**Mean nearest-neighbour distance, band gap and Young's modulus of crystals with the cubic perovskite structure that contain oxygen**

Calculations with optB88-vdW in VASP give the mean nearest-neighbour distance, band gap and Young's modulus of the 8 crystals with the cubic perovskite structure that contain oxygen shown in the table. The mean atomic mass column is derived from the formula of each crystal, not calculated.

```
crystal	mean atomic mass (u)	mean nearest-neighbour distance (Å)	band gap (eV)	Young's modulus (GPa)
CaTiO3	27.19	2.095	1.89	272.8
YAlO3	32.78	2.003	2.93	356.7
SrTiO3	36.70	2.125	1.83	283.8
BaZrO3	55.31	2.287	3.19	242.2
PbTiO3	60.61	2.138	1.64	249.8
PbZrO3	69.28	2.258	2.36	209.8
SnPbO3	74.78	2.222	1.19	217.5
HfPbO3	86.74	2.239	2.46	233.9
```

As a rule, though not without exception, a crystal with a larger mean nearest-neighbour distance has a lower Young's modulus. An exception: BaZrO3 has a larger mean nearest-neighbour distance than SnPbO3 (2.287 Å and 2.222 Å), but the Young's modulus of BaZrO3, 242.2 GPa, is higher than that of SnPbO3, 217.5 GPa. The Young's modulus is highest for YAlO3 and lowest for PbZrO3, at 356.7 GPa and 209.8 GPa respectively.